The table lists minimum optical phonon frequency, density, density of states near the Fermi level and volume per atom for 8 crystals of space group I4/mcm, calculated with r2SCAN in the unnamed plane-wave code.

| crystal | min. optical phonon at Γ (cm⁻¹) | density (g/cm³) | DOS within 0.2 eV of the Fermi level (states/eV per atom) | volume per atom (Å³) |
|---|---|---|---|---|
| Mn2B | 230.24 | 7.811 | 0.773 | 8.6 |
| Th2Pd | 60.46 | 11.856 | 0.986 | 26.6 |
| Mn2P | 175.94 | 7.369 | 1.048 | 10.6 |
| Th2Cu | 27.55 | 11.468 | 1.059 | 25.5 |
| In2Cu | 68.69 | 8.310 | 0.353 | 19.5 |
| CuAg2 | 54.91 | 9.791 | 0.291 | 15.8 |
| Ti2Ni | 131.31 | 5.817 | 1.349 | 14.7 |
| MgSb2 | −45.68 | 5.820 | 0.435 | 25.5 |

The minimum optical phonon frequency ranges from −45.68 cm⁻¹ for MgSb2 to 230.24 cm⁻¹ for Mn2B. A larger volume per atom generally goes with a lower minimum optical phonon frequency in this set. The trend does not hold for Th2Pd and Th2Cu. With 26.6 Å³ against 25.5 Å³, the volume per atom of Th2Pd is larger, while its minimum optical phonon frequency, 60.46 cm⁻¹ against 27.55 cm⁻¹, is higher.

Where the table gives a negative phonon frequency, the frequency is imaginary and the structure is not stable in this form.